**Electron affinity, surface energy and band gap of films with (100) faces that contain oxygen**

What this table holds is the electron affinity, surface energy and band gap of 8 films with (100) faces that contain oxygen. None of it is measured: every value comes from PBE calculations run in VASP.

| crystal | crystal structure | film | electron affinity (eV) | surface energy (J/m²) | band gap (eV) |
|---|---|---|---|---|---|
| ZrO2(100) | P4_2/nmc | 16.3 Å | 2.261 | 1.086 | 3.411 |
| SrZrO3(100) | Pnma | 5.9 Å | 1.769 | 0.966 | 3.248 |
| YClO(100) | P4/nmm | 5.9 Å | 3.244 | 0.765 | 3.458 |
| Mg2ZnO3(100) | C2/m | 6.4 Å | 2.876 | 0.751 | 2.277 |
| NaLaTi2O6(100) | I-42m | 5.5 Å | 2.388 | 0.720 | 3.121 |
| Nb2O5(100) | C2/m | 19.5 Å | 4.524 | 0.595 | 1.297 |
| LaZnSbO(100) | P4/nmm | 4.2 Å | 3.007 | 0.534 | 0.575 |
| LaTi2TaO8(100) | I-4m2 | 10.6 Å | 4.002 | 0.198 | 2.700 |

If you run down the column, YClO(100) has the largest band gap at 3.458 eV, and LaZnSbO(100) has the smallest at 0.575 eV. There is a tendency here: where the band gap is larger, the surface energy is usually higher too. Compare LaTi2TaO8(100) with Nb2O5(100). The band gap is larger for LaTi2TaO8(100) (2.700 eV against 1.297 eV), but the surface energy of LaTi2TaO8(100) is lower (0.198 J/m² against 0.595 J/m²).